### Calculated densities of states near the Fermi level of crystals that contain indium

The table lists the densities of states near the Fermi level of 9 crystals that contain indium, as calculated at the AM05 level with Quantum ESPRESSO 7.5. All structures had been relaxed previously, using PBEsol. The mean atomic mass is not a result of the calculations but follows directly from the chemical formula.

```
crystal	structure	DOS within 0.2 eV of the Fermi level (states/eV per atom)	mean atomic mass (u)
GaInSbN	Pmm2	0.29	80
In3Sn	I4/mmm	0.42	116
InHgH2O2	C2	0.17	58
AlInSbN	P3m1	0.23	69
AlInSbN	R3m	0.23	69
InCuH2O2	C2	0.04	35
Al2InAuP4	Pmm2	0.36	61
In2BiN	P4/nmm	0.42	113
In2Ni3Ag3	Pm	0.53	91
```

Crystals with a higher density of states near the Fermi level tend to have a higher mean atomic mass as well. Al2InAuP4 goes against this: its density of states near the Fermi level is higher than that of AlInSbN (P3m1) (0.36 states/eV per atom against 0.23 states/eV per atom), yet its mean atomic mass is lower (61 u against 69 u). The density of states near the Fermi level ranges from 0.04 states/eV per atom for InCuH2O2 to 0.53 states/eV per atom for In2Ni3Ag3.